**Films that contain silicon: ionisation energy and minimum direct gap**

The following table gives ionisation energy and minimum direct gap for 15 films that contain silicon, as calculated by GPAW 26.7.0 at the PBE0@PBE level. All structures had been relaxed beforehand using PBE.

| crystal | crystal structure | film | ionisation energy (eV) | minimum direct gap (eV) |
|---|---|---|---|---|
| SiO2(100) | P2_1 | 4.4 Å | 10.131 | 8.0 |
| SiGeN2O(100) | P2_1 | 14.5 Å | 8.137 | 5.2 |
| Si2N2O(010) | Cmc2_1 | 8.3 Å | 7.874 | 5.2 |
| LaNbSi2O8(100) | I-4m2 | 10.4 Å | 8.497 | 5.1 |
| MgSiN2(100) | Pna2_1 | 5.3 Å | 6.118 | 4.3 |
| Si3N4(0001) | P6_3/m | 7.3 Å | 7.063 | 4.0 |
| SiSe2(110) | I-42d | 12.1 Å | 7.255 | 3.7 |
| SnSiO4(010) | Cmmm | 9.8 Å | 8.726 | 3.7 |
| HfSiO4(110) | F-43m | 11.7 Å | 7.206 | 3.4 |
| ZnSiN2(11-20) | P3m1 | 7.7 Å | 6.605 | 3.2 |
| SiGe(11-20) | wurtzite | 9.9 Å, H-capped | 5.293 | 3.0 |
| Si2GeN4(010) | P2_1/m | 7.5 Å | 7.086 | 2.9 |
| SiGe5(100) | Imm2 | 6.1 Å, H-capped | 5.398 | 2.8 |
| Si5Ge(11-20) | P3m1 | 5.9 Å, H-capped | 5.569 | 2.8 |
| SiSnC2(11-20) | P3m1 | 6.7 Å | 5.852 | 2.2 |

Minimum direct gap ranges from 2.2 eV for SiSnC2(11-20) to 8.0 eV for SiO2(100). Minimum direct gap and ionisation energy tend to rise together across the table. MgSiN2(100) departs from the tendency relative to HfSiO4(110): minimum direct gap 4.3 eV against 3.4 eV, ionisation energy 6.118 eV against 7.206 eV. Its ionisation energy is thus lower although its minimum direct gap is larger.